Here are minimum direct gaps for 17 crystals that contain tantalum. The calculations used PBE and were carried out in SIESTA. Before these calculations, all structures had been relaxed with PBEsol. Unlike the other columns, the mean atomic mass needs no calculation. It is fixed by the formula.

| crystal | minimum direct gap (eV) | mean atomic mass (u) |
|---|---|---|
| Li7TaO6 (R3) | 4.69 | 23.3 |
| Sr3TaAl3Si2O14 (P321) | 4.71 | 35.0 |
| TaNbV2O10 (P4) | 1.76 | 38.3 |
| TaAlO4 (Cmc2_1) | 3.20 | 45.3 |
| TaAlO4 (P2/c) | 3.85 | 45.3 |
| TaAlO4 (Pbcn) | 3.38 | 45.3 |
| TaAlO4 (P-4m2) | 3.06 | 45.3 |
| LiTaO3 (Cmcm) | 3.72 | 47.2 |
| LiTaNbAgO6 (R3) | 2.11 | 48.5 |
| TaNbO5 (Pm) | 2.42 | 50.6 |
| CaZrTa2O8 (C2) | 3.65 | 51.8 |
| YScTa2O8 (P2) | 4.17 | 52.0 |
| NaLaTa2O7 (P4/mmm) | 2.34 | 57.8 |
| Sr2TaGaN4 (P4mm) | 1.03 | 60.2 |
| Mg4Ta2Se9 (P-3c1) | 0.50 | 78.0 |
| TaPb2SbO6 (Amm2) | 0.99 | 81.3 |
| Ta2Pt3Se8 (Pbam) | 0.66 | 121.5 |

A larger minimum direct gap tends to go with a lower mean atomic mass. Compare YScTa2O8 with TaNbV2O10. The minimum direct gap of YScTa2O8, 4.17 eV, is larger than the 1.76 eV of TaNbV2O10. The mean atomic mass of YScTa2O8, 52.0 u, is higher than the 38.3 u of TaNbV2O10. This goes against the tendency. The minimum direct gap ranges from 0.50 eV for Mg4Ta2Se9 to 4.71 eV for Sr3TaAl3Si2O14.